# Table of elastic constant C12 and shear modulus for crystals that contain oxygen

This memo reports elastic constant C12 and shear modulus for 10 crystals that contain oxygen. All values come from SevenNet-0 calculations in SevenNet.

| crystal | structure | C12 (GPa) | shear modulus (GPa) |
|---|---|---|---|
| CaAlAsO | P6_3mc | 34.75 | 30 |
| MgMnO2 | P3m1 | 67.50 | 33 |
| ScGaCu2O4 | P-3m1 | 82.15 | 38 |
| AlInCu2O4 | P-3m1 | 84.63 | 37 |
| Mg5Cd2O7 | I4/mmm | 104.91 | 64 |
| Li2V3MnO8 | R3m | 110.53 | 25 |
| YSc2AlO6 | R-3 | 126.27 | 76 |
| Lu2GaInO6 | P-6m2 | 128.86 | 61 |
| Ca2ZrTiO6 | P4/mmm | 132.79 | 87 |
| LuYSc2O6 | P-6m2 | 134.56 | 67 |

Ca2ZrTiO6 has the highest shear modulus in the table, at 87 GPa, and Li2V3MnO8 the lowest, at 25 GPa. A higher shear modulus usually goes with a higher elastic constant C12 in this set. Compare ScGaCu2O4 and Li2V3MnO8. The shear modulus of ScGaCu2O4 is higher, 38 GPa against 25 GPa, yet its elastic constant C12 of 82.15 GPa is lower than the 110.53 GPa of Li2V3MnO8.

These calculations do not establish that every crystal here can be made. Some exist only on paper.